The following values are calculated, not measured: densities for 9 crystals of space group P2_1/m, obtained with r2SCAN+D3(BJ) in GPAW. The mean atomic mass is not a result of the calculations. It follows directly from the formula.

\begin{tabular}{lrr}
\hline
crystal & mean atomic mass (u) & density (g/cm³) \\
\hline
TiS3 & 36.0 & 3.3 \\
ScHO2 & 19.5 & 3.6 \\
ZrS3 & 46.9 & 3.8 \\
GeSeS & 61.2 & 4.8 \\
SbAsS2I2 & 85.8 & 4.9 \\
Mo2SeS3 & 61.2 & 5.5 \\
HfS3 & 68.7 & 5.6 \\
MoTe2 & 117.0 & 7.6 \\
WMoTe4 & 131.7 & 8.5 \\
\hline
\end{tabular}

TiS3 shows the lowest density (3.3 g/cm³), and WMoTe4 the highest (8.5 g/cm³). On the whole, the mean atomic mass follows the density: where the density is higher, the mean atomic mass is usually higher too. One departure from the trend: ScHO2 has a higher density than TiS3 (3.6 g/cm³ versus 3.3 g/cm³), while its mean atomic mass is lower (19.5 u versus 36.0 u). Although its atoms are heavier, TiS3 is the less dense of the two. The reason is its larger volume per atom, 18.35 Å³ compared with 8.89 Å³ for ScHO2, since density is mean atomic mass over volume per atom.